## Table of band gap, elastic constant C11 and lattice parameter a: crystals with the cubic perovskite structure

The table lists the band gap, elastic constant C11 and lattice parameter a of 7 crystals with the cubic perovskite structure, calculated with revTPSS in VASP.

| crystal | band gap (eV) | C11 (GPa) | a (Å) |
|---|---|---|---|
| SrTiO3 | 1.9 | 344 | 3.930 |
| PbTiO3 | 1.6 | 337 | 3.950 |
| CsCaBr3 | 4.8 | 45 | 5.733 |
| PbZrO3 | 2.4 | 327 | 4.167 |
| CaTiO3 | 2.0 | 359 | 3.878 |
| CsPbBr3 | 1.8 | 48 | 5.955 |
| HfPbO3 | 2.4 | 354 | 4.127 |

- As the lattice parameter a increases, the elastic constant C11 mostly decreases.
- Compare CsPbBr3 with CsCaBr3: the lattice parameter a is 5.955 Å against 5.733 Å, while the elastic constant C11 is 48 GPa against 45 GPa, so CsPbBr3 has the higher elastic constant C11 despite the larger lattice parameter a.
- CaTiO3 has the highest elastic constant C11, 359 GPa, while CsCaBr3 has the lowest, 45 GPa.
- A mean elastic constant C11 of 347 GPa holds for the 3 crystals that contain titanium. The remaining ones average 194 GPa.